Density, formation energy and lattice parameter a of crystals of space group P3m1 that contain carbon

The density, formation energy and lattice parameter a given here for 9 crystals of space group P3m1 that contain carbon were obtained by calculation, using rev-vdW-DF2 as implemented in VASP 6.6.1. Calculations of this kind do not show whether all of these crystals can be made, and some of them exist only on paper.

```
crystal      density (g/cm³)  formation energy (eV/atom)   a (Å)
Si6GeC5                 3.34                       -0.07  3.0633
Si2SnPbC2               6.67                        0.06  3.1555
Si7PbC4                 4.38                        0.14  3.1597
Zr2Mo3Sn2C3             6.86                        0.45  3.3505
Ti5Ge3Sn3C5             5.22                        0.28  3.3588
TaPbC2                 10.15                        0.86  3.4527
GeAs2Se5C               5.64                        0.37  3.7441
SnAs2Se5C               5.79                        0.34  3.7977
PbAs2Se5C               6.42                        0.34  3.8038
```

Looking at the density and the formation energy side by side, the two tend to rise together. Compare Si2SnPbC2 with GeAs2Se5C. Although Si2SnPbC2 has the higher density (6.67 g/cm³, against 5.64 g/cm³ for GeAs2Se5C), its formation energy of 0.06 eV/atom is lower than the 0.37 eV/atom of GeAs2Se5C. If the table is split into the 3 crystals that contain germanium and the rest, the mean density is 4.73 g/cm³ for the first group and 6.71 g/cm³ for the second. TaPbC2 has the highest density in this set, 10.15 g/cm³, while Si6GeC5 has the lowest, 3.34 g/cm³. Consider GeAs2Se5C 5.64 g/cm³, SnAs2Se5C 5.79 g/cm³, PbAs2Se5C 6.42 g/cm³. Here a single element moves down its group, and the density goes up with every step.